Films with (110) faces: electron affinity, ionisation energy and minimum direct gap

Calculations with r2SCAN in VASP 6.6.1 gave the electron affinity, ionisation energy and minimum direct gap of 14 films with (110) faces shown in the table. Crystal structures were relaxed with PBEsol before these calculations.

```
crystal,crystal structure,film,electron affinity (eV),ionisation energy (eV),minimum direct gap (eV)
KHS(110),P2_1/m,9.5 Å,0.9,4.8,3.872
AlP(110),–,"12 Å, P at the surface",4.5,6.0,1.956
LuVO4(110),I4_1/amd,9.9 Å,5.0,8.0,3.018
SiGe(110),zinc blende,"3.9 Å, H-capped",2.7,5.2,2.433
ZnSe(110),zinc blende,12.0 Å,3.6,6.0,2.313
C(110),diamond,"3.8 Å, H-capped",0.7,3.9,3.207
HgSe(110),–,"9 Å, Se at the surface",4.7,5.5,0.803
AlAs(110),zinc blende,18.1 Å,4.4,5.6,1.835
Y2Sc3N5(110),I4/mmm,9.3 Å,2.9,3.3,0.456
Be5Sn5Sb6P4(110),–,"11 Å, P at the surface",4.7,4.9,0.308
AgGaS2(110),I-42d,16.0 Å,4.2,6.1,1.909
GeS2(110),I-42d,9.8 Å,4.6,6.9,2.316
TiO2(110),I4_1/amd,6.7 Å,4.2,6.8,2.579
SnO2(110),rutile,6.8 Å,6.5,8.1,1.616
```

In most cases, the higher the ionisation energy, the larger the electron affinity. AgGaS2(110) departs from the tendency relative to Be5Sn5Sb6P4(110): ionisation energy 6.1 eV against 4.9 eV, electron affinity 4.2 eV against 4.7 eV. Its electron affinity is thus smaller although its ionisation energy is higher.

Another case: TiO2(110) has a higher ionisation energy than HgSe(110) (6.8 eV vs. 5.5 eV), while the electron affinity of TiO2(110) (4.2 eV) is smaller than that of HgSe(110) (4.7 eV). The 3 crystals that contain oxygen have a mean electron affinity of 5.2 eV. For the others, the mean is 3.4 eV.